### Mean nearest-neighbour distance and transverse speed of sound of crystals of space group P3m1 that contain sulfur

Listed here are 11 crystals of space group P3m1 that contain sulfur together with their mean nearest-neighbour distance and transverse speed of sound. The values were computed with PET-OMat-S in UPET.

```
crystal	mean nearest-neighbour distance (Å)	transverse speed of sound (km/s)
Hg4Se3S	2.6699	1.41
Cd2Hg2SeS3	2.5947	1.63
Cd6TeSeS4	2.6021	1.78
Mn2Cd4Se3S3	2.5383	1.81
Mn4Hg2SeS5	2.4789	1.81
Zn2Hg2SeS3	2.4448	1.89
MgBeCd2S4	2.3712	2.08
Mg2Zn4Te3S3	2.4624	2.17
ScAgS2	2.5249	2.23
ZnCuS2	2.2976	2.31
LiNiSeS	2.4154	2.56
```

As a tendency, the crystals whose mean nearest-neighbour distance is larger show a lower transverse speed of sound. Against the tendency, ScAgS2 shows a larger mean nearest-neighbour distance than Zn2Hg2SeS3 (2.5249 Å against 2.4448 Å) together with a higher transverse speed of sound (2.23 km/s against 1.89 km/s).